**Ionisation energy, electron affinity and band gap of films that contain gallium**

The following table gathers 8 films that contain gallium, together with their ionisation energy, electron affinity and band gap as calculated at the HSE06@PBE level in GPAW 26.7.0. Before these calculations, all structures were relaxed with a different method, r2SCAN.

| crystal | crystal structure | film | ionisation energy (eV) | electron affinity (eV) | band gap (eV) |
|---|---|---|---|---|---|
| AlGa4P5(100) | Imm2 | 3.9 Å | 6.18 | 3.437 | 2.7 |
| YGaIn2N4(010) | Cm | 5.4 Å | 5.22 | 3.718 | 1.5 |
| Al2GaAs3(100) | Imm2 | 12.1 Å | 5.59 | 3.893 | 1.7 |
| AlGa3P2N2(010) | Cm | 8.8 Å | 5.95 | 3.652 | 2.3 |
| CsGaS2(001) | C2/c | 11.0 Å | 6.05 | 2.231 | 3.8 |
| GaInP2(11-20) | P3m1 | 10.0 Å | 5.69 | 3.620 | 2.1 |
| Ga4InP5(010) | Cm | 5.8 Å | 5.79 | 4.662 | 1.1 |
| GaAgSe2(110) | I-42d | 8.4 Å | 6.40 | 4.029 | 2.4 |

If you plot the band gap against the ionisation energy, most points follow a rising trend, so a higher ionisation energy usually means a larger band gap. Not every pair follows the trend. Compare Ga4InP5(010) and Al2GaAs3(100): the ionisation energy is 5.79 eV for Ga4InP5(010) and 5.59 eV for Al2GaAs3(100), while the band gap is 1.1 eV and 1.7 eV, so here the band gap is smaller for the crystal whose ionisation energy is higher. A further exception is GaAgSe2(110). Its ionisation energy of 6.40 eV is higher than that of CsGaS2(001), which has 6.05 eV, but its band gap is smaller, at 2.4 eV compared with 3.8 eV. The ionisation energy ranges from 5.22 eV for YGaIn2N4(010) up to 6.40 eV for GaAgSe2(110).